The table below gives the elastic constant C33 and longitudinal speed of sound for 10 crystals that contain bismuth. All values were obtained from MACE-MPA-0+D3(BJ) calculations carried out in MACE 0.3.16.

| crystal | structure | C33 (GPa) | longitudinal speed of sound (km/s) |
|---|---|---|---|
| Ga2In2Bi3As | R3m | 77 | 3.1 |
| BiPTe2 | P3m1 | 53 | 2.9 |
| AlFeBi2O6 | R3 | 165 | 4.7 |
| Zr4BiSb3O14 | R-3m | 262 | 6.5 |
| La2TiBiO6 | R3 | 72 | 4.4 |
| ScAlBi2O6 | R3 | 162 | 5.0 |
| Bi3Sb5 | R3m | 29 | 2.4 |
| Li2NbBiO6 | R-3 | 197 | 6.1 |
| NaBiO3 | R3c | 133 | 4.8 |
| AlGaBi2O6 | R-3 | 253 | 5.1 |

The elastic constant C33 and the longitudinal speed of sound are positively correlated: where the elastic constant C33 is higher, the longitudinal speed of sound is usually higher too. For Ga2In2Bi3As and La2TiBiO6 the trend is reversed: Ga2In2Bi3As has the higher elastic constant C33 of the two (77 GPa against 72 GPa), while its longitudinal speed of sound is lower (3.1 km/s against 4.4 km/s).

Separating the 7 crystals that contain oxygen from the rest gives mean values of the elastic constant C33 of 178 GPa and 53 GPa, respectively. The highest elastic constant C33 in the table belongs to Zr4BiSb3O14 (262 GPa) and the lowest elastic constant C33 to Bi3Sb5 (29 GPa).